Lattice parameter a, density and formation energy of crystals with the Heusler structure that contain germanium

This table gives calculated lattice parameter a, density and formation energy of 9 crystals with the Heusler structure that contain germanium. The calculations were done with MACE-MPA-0 in MACE.

```
crystal   a (Å)  density (g/cm³)  formation energy (eV/atom)
RuWGe2   6.1720            12.15                       0.171
Ni2AuGe  6.0046            11.87                      -0.049
Ni2HgGe  6.1470            11.17                       0.115
Ni2RuGe  5.8608             9.60                       0.091
Co2NiGe  5.6552             9.15                      -0.090
ZnCo2Ge  5.7480             8.95                      -0.141
FeCo2Ge  5.7341             8.68                      -0.163
ZnNi2Ge  5.8262             8.58                      -0.228
MnNi2Ge  5.8204             8.25                      -0.237
```

For most crystals, the higher the formation energy, the higher the density. The trend does not always hold. Ni2HgGe has a higher formation energy than Ni2AuGe (0.115 eV/atom against -0.049 eV/atom), yet its density is lower: 11.17 g/cm³ compared with 11.87 g/cm³.